### Table of effective hole mass and mean nearest-neighbour distance for a set of crystals of space group Cm

The table below lists the effective hole mass and mean nearest-neighbour distance of 8 crystals of space group Cm, all calculated with LDA in CP2K.

| crystal | hole mass (mₑ) | mean nearest-neighbour distance (Å) |
|---|---|---|
| Al2Ga5InAs8 | 0.106 | 2.440 |
| Ga3AlAs4 | 0.125 | 2.431 |
| GaIn4BP6 | 0.130 | 2.313 |
| Al2GaSb2P | 0.180 | 2.448 |
| SiGeSnC3 | 0.464 | 1.925 |
| Al7As2P3N2 | 0.473 | 2.154 |
| Mo3Se2S4 | 0.747 | 2.411 |
| ScAl2InO6 | 2.114 | 1.881 |

Al2GaSb2P stands out with the largest mean nearest-neighbour distance in the table (2.448 Å), and ScAl2InO6 has the smallest mean nearest-neighbour distance (1.881 Å). Crystals with a larger mean nearest-neighbour distance mostly have a smaller effective hole mass, though the trend is not strict. Not every crystal fits, though. Al2GaSb2P has a mean nearest-neighbour distance of 2.448 Å against 2.431 Å for Ga3AlAs4, but its effective hole mass, at 0.180 mₑ, is larger than the 0.125 mₑ of Ga3AlAs4. Mo3Se2S4 and SiGeSnC3 break the pattern as well: Mo3Se2S4 has the larger mean nearest-neighbour distance (2.411 Å against 1.925 Å), yet its effective hole mass is larger than that of SiGeSnC3 (0.747 mₑ against 0.464 mₑ).